The band gap and density tabulated here were calculated for 7 crystals of space group P3_221. The calculations used LDA and were run in CP2K. Unlike the other columns, the mean atomic mass is taken from the formula rather than from the calculations.

| crystal | band gap (eV) | density (g/cm³) | mean atomic mass (u) |
|---|---|---|---|
| HgO | 1.1 | 11.69 | 108.3 |
| Se | 0.3 | 5.68 | 79.0 |
| CdS | 0.6 | 5.99 | 72.2 |
| SiSe2 | 1.3 | 4.29 | 62.0 |
| SiS2 | 2.0 | 2.53 | 30.7 |
| TiO2 | 3.4 | 2.32 | 26.6 |
| CO2 | 6.2 | 3.49 | 14.7 |

There is a general tendency for the mean atomic mass to be higher where the density is higher, although the pattern is not strict. One departure from the trend involves CdS and Se. The density is 5.99 g/cm³ for CdS and 5.68 g/cm³ for Se, whereas the mean atomic mass is 72.2 u and 79.0 u respectively, so the mean atomic mass of CdS is lower despite its higher density. Although its atoms are heavier, Se is the less dense of the two because they take up more room, 23.083 Å³ per atom against 20.037 Å³ for CdS.